The table below collects the minimum optical phonon frequency, bulk modulus, formation energy and elastic constant C11 of 8 crystals of space group P3m1 that contain sulfur, all of which were calculated with PET-OMat-S in UPET 0.3.1.

<table>
<tr><th>crystal</th><th>min. optical phonon at Γ (cm⁻¹)</th><th>bulk modulus (GPa)</th><th>formation energy (eV/atom)</th><th>C11 (GPa)</th></tr>
<tr><td>Hg6TeS5</td><td>16</td><td>44.92</td><td>-0.110</td><td>63.8</td></tr>
<tr><td>Cd6TeSeS4</td><td>21</td><td>47.30</td><td>-0.589</td><td>68.7</td></tr>
<tr><td>Cd6TeS5</td><td>22</td><td>48.81</td><td>-0.593</td><td>70.9</td></tr>
<tr><td>Zn3Cd5SeS7</td><td>23</td><td>55.19</td><td>-0.668</td><td>79.9</td></tr>
<tr><td>Mg8Te2Se3S3</td><td>23</td><td>43.33</td><td>-1.189</td><td>65.8</td></tr>
<tr><td>CdCu2HgS4</td><td>26</td><td>61.50</td><td>-0.206</td><td>79.5</td></tr>
<tr><td>Zn6TeS5</td><td>33</td><td>58.97</td><td>-0.719</td><td>95.9</td></tr>
<tr><td>Mg2HgSeS2</td><td>34</td><td>49.76</td><td>-0.924</td><td>77.8</td></tr>
</table>

The bulk modulus and the elastic constant C11 broadly move together in this set, so that crystals with a higher bulk modulus mostly show a higher elastic constant C11 as well. An exception can be seen in Hg6TeS5 compared with Mg8Te2Se3S3, since Hg6TeS5 has a higher bulk modulus (44.92 GPa as opposed to 43.33 GPa) but a lower elastic constant C11 (63.8 GPa as opposed to 65.8 GPa). A steady decline in the elastic constant C11 is found along Zn6TeS5 95.9 GPa, Cd6TeS5 70.9 GPa, Hg6TeS5 63.8 GPa, where one element is exchanged for the next one down its group. Within this set, Zn6TeS5 has the highest elastic constant C11, at 95.9 GPa, whereas Hg6TeS5 has the lowest elastic constant C11, at 63.8 GPa.